I calculated the Fermi velocity and density of states near the Fermi level of 10 crystals that contain nitrogen with optB88-vdW in CP2K. The results are in the table. The crystal structures had been relaxed with PBE before these calculations. For completeness: the mean atomic mass is derived from the formula alone.

| crystal | structure | mean Fermi velocity (×10⁵ m/s) | mean atomic mass (u) | DOS within 0.2 eV of the Fermi level (states/eV per atom) |
|---|---|---|---|---|
| HfRuN2 | P-6m2 | 2.72 | 76.89 | 0.700 |
| WMoN2 | Imm2 | 5.66 | 76.95 | 0.539 |
| Ti2CN | P-3m1 | 3.75 | 30.44 | 0.422 |
| TaMoN2 | P-3m1 | 5.93 | 76.23 | 0.406 |
| ZrNbN2 | P-6m2 | 4.16 | 53.04 | 0.390 |
| HfNbN2 | P-6m2 | 4.51 | 74.85 | 0.348 |
| ZrN | rock salt | 10.19 | 52.62 | 0.335 |
| HfTaN2 | P-6m2 | 4.83 | 96.86 | 0.326 |
| In2AsN | R3m | 3.63 | 79.64 | 0.201 |
| NbN | NiAs type | 4.61 | 53.46 | 0.200 |

The Fermi velocity does not follow the density of states near the Fermi level in any clear way in this set. ZrN has the highest Fermi velocity in the table (10.19 ×10⁵ m/s). The lowest Fermi velocity belongs to HfRuN2 (2.72 ×10⁵ m/s).